### Table of basal-plane product of resistivity and mean free path, formation energy and Drude plasma energy for crystals that contain platinum

Listed below are the basal-plane product of resistivity and mean free path, formation energy and Drude plasma energy of 6 crystals that contain platinum, each computed at the PBEsol level with VASP.

| crystal | structure | basal-plane product of resistivity and mean free path (×10⁻¹⁶ Ω m²) | formation energy (eV/atom) | Drude plasma energy (eV) |
|---|---|---|---|---|
| Pt3Mo | I4/mmm | 7.431 | −0.299 | 5.3 |
| Pd3Pt | P-6m2 | 3.882 | 0.030 | 6.1 |
| PdPt3 | P4/mmm | 3.915 | −0.020 | 7.8 |
| AgPt | R-3m | 7.377 | −0.052 | 7.0 |
| CaPtO2 | R-3m | 10.283 | −1.456 | 4.2 |
| YPt5 | P6/mmm | 12.365 | −0.664 | 5.3 |

The formation energy tended to be lower where the basal-plane product of resistivity and mean free path was larger, with some exceptions. Compared with CaPtO2, YPt5 had a larger basal-plane product of resistivity and mean free path (12.365 ×10⁻¹⁶ Ω m² against 10.283 ×10⁻¹⁶ Ω m²) but a higher formation energy (−0.664 eV/atom against −1.456 eV/atom), contrary to the trend. The formation energy was highest for Pd3Pt (0.030 eV/atom) and lowest for CaPtO2 (−1.456 eV/atom).